Table of density and volume per atom for crystals of space group P4/mmm

The following entries cover 14 crystals of space group P4/mmm. Their density and volume per atom are calculated values, obtained with PBE+D3(BJ) in VASP. The mean atomic mass is not a calculated result but follows directly from the formula.

| crystal | density (g/cm³) | volume per atom (Å³) | mean atomic mass (u) |
|---|---|---|---|
| RbSi2 | 2.1 | 36.6 | 47 |
| MgGe4 | 5.3 | 19.8 | 63 |
| TiAl | 4.0 | 15.5 | 37 |
| Br | 4.4 | 30.0 | 80 |
| In3As | 7.1 | 24.4 | 105 |
| TiAs | 5.5 | 18.5 | 61 |
| CuO2 | 4.0 | 13.1 | 32 |
| C3O | 2.6 | 8.2 | 13 |
| PCS4 | 3.0 | 15.6 | 29 |
| Rb2As | 3.0 | 46.1 | 82 |
| C | 1.5 | 13.7 | 12 |
| RbTe4 | 5.4 | 36.9 | 119 |
| CuAu | 15.1 | 14.3 | 130 |
| Rb2HgHF2 | 4.4 | 26.0 | 68 |

The density ranges from 1.5 g/cm³ for C to 15.1 g/cm³ for CuAu. A higher mean atomic mass generally goes with a higher density in this table, with some exceptions.

Compared with TiAs, Rb2As has the higher mean atomic mass (82 u against 61 u) and yet the lower density (3.0 g/cm³ against 5.5 g/cm³). The atoms of Rb2As are heavier than those of TiAs, yet Rb2As is less dense. The explanation is the volume per atom, 46.1 Å³ for Rb2As and 18.5 Å³ for TiAs. Density being mean atomic mass divided by volume per atom, the additional room outweighs the heavier atoms. Crystals that contain carbon, 3 in number, show a mean density of 2.4 g/cm³, compared with 5.5 g/cm³ for the rest.